## Calculated electron affinity and minimum direct gap for single layers

For 11 single layers, electron affinity and minimum direct gap were computed at the PBEsol level with GPAW, as listed below. Geometry relaxation was done separately, with PBE+D3(BJ).

| crystal | electron affinity (eV) | minimum direct gap (eV) |
|---|---|---|
| TiSn2S6 | 5.863 | 0.89 |
| HfS3 | 4.945 | 1.03 |
| BiSbTeSe2 | 4.760 | 1.19 |
| In2Te5 | 3.964 | 1.28 |
| Sc2CdSe4 | 4.308 | 1.35 |
| InSe | 4.215 | 1.66 |
| PtSnS4 | 4.892 | 1.73 |
| WS2 | 3.769 | 1.97 |
| CdMoTeO6 | 4.929 | 3.10 |
| YIO | 2.810 | 3.85 |
| ZrP2H2O6 | 2.368 | 3.98 |

The minimum direct gap is largest for ZrP2H2O6 at 3.98 eV and smallest for TiSn2S6 at 0.89 eV. The minimum direct gap and the electron affinity tend to move in opposite directions across the table.

The trend breaks for CdMoTeO6 and In2Te5. Although the minimum direct gap of CdMoTeO6 is larger, at 3.10 eV against 1.28 eV, its electron affinity of 4.929 eV is larger than the 3.964 eV of In2Te5. 3 entries contain oxygen. Their minimum direct gap averages 3.64 eV, compared with 1.39 eV for the others.